Outward shift of the neighbours, defect formation energy and maximum shift of a host atom of point defects in crystals that contain magnesium

This table holds calculated outward shift of the neighbours, defect formation energy and maximum shift of a host atom of 11 point defects in crystals that contain magnesium. Method: PBEsol, program: VASP.

```
crystal	crystal structure	defect	mean outward shift of neighbours (Å)	defect formation energy (eV)	max. shift of a host atom (Å)
MgCuSb	I-4m2	Cu-on-Sb antisite, −1.5% biaxial strain in the (001) plane, cell of 24 atoms	0.0	1.609	0.126
MgGeN2	R3m	N vacancy (next to 3 Ge and 1 Mg), cell of 27 atoms	0.0	2.701	0.057
MgAl2C2	P-3m1	C-on-Al antisite, cell of 30 atoms	-0.2	4.101	0.412
MgBC	P-6m2	C-on-B antisite, cell of 36 atoms	-0.1	2.295	0.086
MgZn3HgS5	R3m	Hg-on-Zn antisite (site 3 of 3), cell of 30 atoms	0.2	1.285	0.212
Mg2ZnCdO4	R-3m	Mg-on-Cd antisite, cell of 32 atoms	-0.1	-3.305	0.121
MgSnN2	R3m	Mg-on-Sn antisite, cell of 28 atoms	0.0	0.528	0.076
Mg5ZnO6	Cmmm	Mg vacancy (site 2 of 3), cell of 23 atoms	0.1	8.167	0.131
YMg	P-6m2	Mg-on-Y antisite (next to 12 Y), cell of 24 atoms	0.0	-0.031	0.063
MgMnO3	R-3	Mg-on-Mn antisite, cell of 40 atoms	0.1	1.257	0.147
MgZnO2	R-3m	O vacancy (next to 6 Mg), cell of 31 atoms	0.0	6.785	0.018
```

Between the defect formation energy and the outward shift of the neighbours of these crystals no clear connection appears. The highest defect formation energy belongs to the Mg vacancy in Mg5ZnO6 (8.167 eV), the lowest to the Mg-on-Cd antisite in Mg2ZnCdO4 (-3.305 eV).

The defects carry no charge. Atoms removed or added are exchanged with the pure elements.